## Defect formation energy, outward shift of the neighbours and maximum shift of a host atom in a set of hafnium vacancies

For 18 hafnium vacancies, the defect formation energy, outward shift of the neighbours and maximum shift of a host atom given below were calculated with PET-OMat-S using UPET.

```
crystal,crystal structure,defect,defect formation energy (eV),mean outward shift of neighbours (Å),max. shift of a host atom (Å)
Hf2TiS6,–,"Hf vacancy, sheet, cell of 35 atoms",8.617,-0.05,0.10
HfCo2Si2,I4/mmm,"Hf vacancy, cell of 24 atoms",3.820,0.00,0.07
Hf3Te2Se2S2,–,"Hf vacancy (next to 1 S, 3 Se and 2 Te), sheet, cell of 26 atoms",5.480,-0.02,0.45
ZrHf,WC type,"Hf vacancy, cell of 35 atoms",2.314,0.02,0.06
Hf2CN,R-3m,"Hf vacancy, cell of 27 atoms",4.751,0.11,0.13
HfTa2NbC4,C2/m,"Hf vacancy, cell of 31 atoms",5.108,0.02,0.10
HfTi2CN2,Imm2,"Hf vacancy, cell of 29 atoms",4.605,0.05,0.14
BaHfS3,I4/mcm,"Hf vacancy, cell of 29 atoms",8.348,-0.08,0.47
Hf3TiC4,R-3m,"Hf vacancy (site 1 of 2), cell of 31 atoms",9.132,0.09,0.10
HfB2,P6/mmm,"Hf vacancy, cell of 53 atoms",1.841,-0.01,0.03
KLiHfN2,P-4m2,"Hf vacancy, cell of 29 atoms",10.184,0.41,0.77
Hf3TaNb2N6,P3m1,"Hf vacancy (site 3 of 3), cell of 47 atoms",2.664,0.06,0.07
HfNbCrN3,P3m1,"Hf vacancy, cell of 23 atoms",2.411,0.11,0.13
Hf5GeN8,Pm,"Hf vacancy (site 3 of 5), cell of 27 atoms",9.256,0.37,1.10
HfTi3CN3,R3m,"Hf vacancy, +4.5% biaxial strain in the (0001) plane, cell of 31 atoms",3.492,0.10,0.11
HfIN,–,"Hf vacancy, sheet, cell of 23 atoms",8.716,0.17,0.29
HfTi2N3,P-3m1,"Hf vacancy, cell of 23 atoms",2.630,0.07,0.10
HfC,I4/mmm,"Hf vacancy, +1% biaxial strain in the (001) plane, cell of 31 atoms",8.913,0.12,0.12
```

The Hf vacancy in Hf5GeN8 has the largest maximum shift of a host atom in the table, 1.10 Å, and the Hf vacancy in HfB2 the smallest, 0.03 Å. Comparing any two crystals, the one with the larger maximum shift of a host atom usually has the higher defect formation energy too. The Hf vacancy in HfTi2CN2 and the Hf vacancy in Hf3TiC4 go against this tendency: the Hf vacancy in HfTi2CN2 has the larger maximum shift of a host atom (0.14 Å against 0.10 Å), yet its defect formation energy, 4.605 eV, is lower than that of the Hf vacancy in Hf3TiC4, 9.132 eV.